# Calculated elastic constant C11, transverse speed of sound and longitudinal speed of sound of crystals of three elements

Calculated values of elastic constant C11, transverse speed of sound and longitudinal speed of sound for 9 crystals of three elements follow. Method: r2SCAN+D3(BJ)-ATM. Program: the unnamed code. The mean atomic mass is not a calculated result. It follows from the formula.

| crystal | C11 (GPa) | mean atomic mass (u) | transverse speed of sound (km/s) | longitudinal speed of sound (km/s) |
|---|---|---|---|---|
| TaNbN2 (P-6m2) | 664.2 | 75.5 | 4.39 | 7.44 |
| Zn2SnO4 (spinel) | 215.1 | 44.8 | 2.88 | 6.19 |
| LiAuO (I4/mmm) | 137.6 | 73.3 | 1.69 | 3.56 |
| ScAlO3 (R3c) | 408.8 | 24.0 | 5.21 | 9.18 |
| In4SbN3 (P-43m) | 126.0 | 77.9 | 2.06 | 4.53 |
| In4Bi3Sb (P-43m) | 54.7 | 151.0 | 1.59 | 3.04 |
| Mg2SnO4 (spinel) | 216.8 | 33.0 | 3.85 | 7.25 |
| TiSiO4 (F-43m) | 146.3 | 23.3 | 3.80 | 9.15 |
| SnSiO4 (F-43m) | 133.4 | 35.1 | 3.02 | 7.54 |

- In4Bi3Sb sits at the bottom in elastic constant C11 with 54.7 GPa. TaNbN2 sits at the top with 664.2 GPa.
- Where the transverse speed of sound is higher, the elastic constant C11 is usually higher too.
- Compare ScAlO3 and TaNbN2: transverse speed of sound 5.21 km/s against 4.39 km/s, elastic constant C11 408.8 GPa against 664.2 GPa. Despite the higher transverse speed of sound, ScAlO3 has the lower elastic constant C11.